**Outward shift of the neighbours and maximum gap near the Fermi level of point defects in crystals that contain germanium**

For 10 point defects in crystals that contain germanium, outward shift of the neighbours and maximum gap near the Fermi level were calculated with PBEsol, using GPAW. The table gives the results.

```
crystal    crystal structure                                                                  defect  mean outward shift of neighbours (Å)  max. gap near the Fermi level (eV)
GeSeS             I2_12_12_1                                      Ge-on-S antisite, cell of 36 atoms                                -0.203                                1.16
Si3Ge3N8                 P-6                              N vacancy (next to 3 Si), cell of 27 atoms                                -0.086                                2.14
GeSb2Te3S                  –                       Sb vacancy (site 1 of 2), sheet, cell of 27 atoms                                -0.013                                0.29
GeTe                     R3m  Ge vacancy, −1.5% biaxial strain in the (0001) plane, cell of 31 atoms                                -0.010                                0.29
SiGe                P6_3/mmc                                     Ge-on-Si antisite, cell of 32 atoms                                 0.034                                0.25
SiGeO4               P-42_1m                                     Ge-on-Si antisite, cell of 24 atoms                                 0.066                                2.76
Ge4Se3S                    –              Ge vacancy (next to 2 S and 3 Se), sheet, cell of 31 atoms                                 0.073                                0.96
Ge2SiN4               P2_1/m                                     Ge-on-Si antisite, cell of 28 atoms                                 0.078                                2.73
GeSn3O8                 Immm                              Sn vacancy (site 2 of 2), cell of 23 atoms                                 0.078                                0.98
GeBiSbTe4                  –                      Te vacancy (next to 3 Ge), sheet, cell of 27 atoms                                 0.160                                0.58
```

0.160 Å for the Te vacancy in GeBiSbTe4 is the largest outward shift of the neighbours listed. The smallest is -0.203 Å, for the Ge-on-S antisite in GeSeS. In this table, maximum gap near the Fermi level and outward shift of the neighbours show no clear relation. Of the crystals listed, 3 contain sulfur. For them the outward shift of the neighbours averages -0.048 Å. The remaining crystals average 0.046 Å.